Table of mean nearest-neighbour distance and density of states near the Fermi level for crystals that contain tantalum

Each row is one of 19 crystals that contain tantalum. The columns hold the mean nearest-neighbour distance and density of states near the Fermi level. We calculated them in VASP 6.6.1 with PBEsol.

| crystal | mean nearest-neighbour distance (Å) | DOS within 0.2 eV of the Fermi level (states/eV per atom) |
|---|---|---|
| TaSi2SnC2 (P3m1) | 2.0575 | 0.53 |
| Ta2MoN3 (P-6) | 2.0618 | 0.42 |
| NaScTa2O6 (Fm-3m) | 2.1400 | 0.53 |
| Zr2Ta3NbN3 (Cm) | 2.1620 | 0.32 |
| Ta2Nb4C3 (C2/m) | 2.1778 | 0.33 |
| Ta3WN4 (Imm2) | 2.1995 | 0.29 |
| Zr2HfTa2N5 (R-3m) | 2.2189 | 0.34 |
| TaWSiC (R3m) | 2.2635 | 0.71 |
| TaVSe5 (Pm) | 2.3924 | 0.66 |
| TaSi4Ge5 (I-4m2) | 2.4126 | 0.44 |
| TaNb3As2P2 (Cm) | 2.5357 | 0.17 |
| ZrTaSi4 (Amm2) | 2.5425 | 0.44 |
| HfTa2Si6 (C222) | 2.5868 | 0.21 |
| ZrTaNbSi6 (P2) | 2.5907 | 0.22 |
| Ta3Si2Ge4 (C222) | 2.5996 | 0.38 |
| TaW2Si4Ge2 (Cm) | 2.6396 | 0.28 |
| ZrHfTa2Si2 (Fmm2) | 2.6509 | 0.54 |
| TaRh6W (P4/mmm) | 2.6904 | 0.58 |
| HfTaMo4 (Cmmm) | 2.7283 | 0.51 |

Of all crystals here, TaWSiC has the highest density of states near the Fermi level: 0.71 states/eV per atom. TaNb3As2P2 has the lowest density of states near the Fermi level: 0.17 states/eV per atom. There is no clear link between the mean nearest-neighbour distance and the density of states near the Fermi level here. Compare TaVSe5 with TaSi4Ge5. The mean nearest-neighbour distance is almost equal (2.3924 Å and 2.4126 Å). The density of states near the Fermi level is not: 0.66 states/eV per atom for TaVSe5, 0.44 states/eV per atom for TaSi4Ge5.